This table holds calculated values for 10 films with (110) faces. It gives their maximum atomic spin moment, work function and density of states near the Fermi level. PBEsol in VASP was used.

```
crystal        crystal structure                    film  max. spin moment of an atom (μB)  work function (eV)  DOS within 0.2 eV of the Fermi level (states/eV per atom)
Mn2NiPd(110)                   –  8 Å, Mn at the surface                             3.857                4.62                                                        0.6
MnNi2Ge(110)             Heusler                   4.0 Å                             3.817                4.38                                                        0.7
FeCo(110)                      –  8 Å, Co at the surface                             2.828                4.99                                                        0.7
Fe2CoNi(110)              P4/mmm                   4.1 Å                             2.883                4.90                                                        0.8
CdCoIrSi(110)               P4mm                   6.0 Å                             0.685                4.69                                                        0.9
Fe3Ni(110)                 Fm-3m                   4.0 Å                             2.781                4.83                                                        1.0
Mn3Si(110)                 Fm-3m                   7.9 Å                             1.879                4.82                                                        1.1
FeNi2(110)                  Pmmm                   6.0 Å                             2.831                5.07                                                        1.1
FeNi(110)                 P4/mmm                   3.4 Å                             2.819                4.67                                                        1.4
NiPd(110)                 P4/mmm                   7.5 Å                             0.847                5.08                                                        1.7
```

The maximum atomic spin moment is largest for Mn2NiPd(110) (3.857 μB) and smallest for CdCoIrSi(110) (0.685 μB). Crystals with a higher density of states near the Fermi level mostly have a smaller maximum atomic spin moment. The tendency does not hold for FeNi(110) and CdCoIrSi(110). The density of states near the Fermi level of FeNi(110) is higher (1.4 states/eV per atom, against 0.9 states/eV per atom for CdCoIrSi(110)). Its maximum atomic spin moment is larger (2.819 μB, against 0.685 μB). Split the table into the 7 crystals that contain nickel and the rest. The mean maximum atomic spin moment is 2.834 μB for the first group and 1.797 μB for the second.